### Table of longitudinal speed of sound, minimum direct gap and Young's modulus for crystals of space group Pm-3m that contain chlorine

The table below gives the longitudinal speed of sound, minimum direct gap and Young's modulus of 8 crystals of space group Pm-3m that contain chlorine, as calculated with PBEsol in VASP.

| crystal | longitudinal speed of sound (km/s) | minimum direct gap (eV) | Young's modulus (GPa) |
|---|---|---|---|
| Na4Br3Cl | 3.616 | 4.256 | 32.5 |
| Li4Br3Cl | 4.136 | 5.253 | 49.0 |
| Na4BrCl3 | 4.216 | 4.736 | 36.6 |
| Sr3PCl3 | 4.678 | 1.466 | 58.4 |
| Ca3SbCl3 | 4.801 | 1.648 | 55.7 |
| Ca3AsCl3 | 5.330 | 1.663 | 66.6 |
| Ca3PCl3 | 5.845 | 1.657 | 70.8 |
| Mg3PCl3 | 6.538 | 2.319 | 92.4 |

The longitudinal speed of sound and the Young's modulus broadly rise together: the crystals with a higher longitudinal speed of sound mostly have a higher Young's modulus. This does not hold for Na4BrCl3 and Li4Br3Cl. The longitudinal speed of sound of Na4BrCl3 is higher (4.216 km/s against 4.136 km/s), but its Young's modulus is lower, at 36.6 GPa against 49.0 GPa. When one element is exchanged for heavier members of the same group, as in Mg3PCl3 6.538 km/s, Ca3PCl3 5.845 km/s, Sr3PCl3 4.678 km/s, the longitudinal speed of sound falls at each step.